Computed density and minimum direct gap in crystals that contain boron

The density and minimum direct gap shown below were computed for 9 crystals that contain boron using r2SCAN in the unnamed plane-wave code.

```
crystal	structure	density (g/cm³)	minimum direct gap (eV)
TlCu2BSe4	I-4	6.48	0.22
B2SbAs	Pmm2	5.72	0.80
GaCu2BS4	I-42m	4.30	1.02
GaInB2N4	P3m1	5.73	1.32
AlB5As2P4	Cm	3.58	1.74
AlB4As2P3	R3m	3.68	1.75
Sc4AlBN6	P3m1	3.35	2.61
Sc3Al3Ga5BN12	P31m	4.54	2.75
BAsO4	I-4	3.63	6.00
```

A higher density generally goes along with a smaller minimum direct gap in this set. An example of an exception is provided by Sc3Al3Ga5BN12 and AlB5As2P4. The density is higher for Sc3Al3Ga5BN12 (4.54 g/cm³) than for AlB5As2P4 (3.58 g/cm³), but the minimum direct gap is larger for Sc3Al3Ga5BN12, at 2.75 eV against 1.74 eV.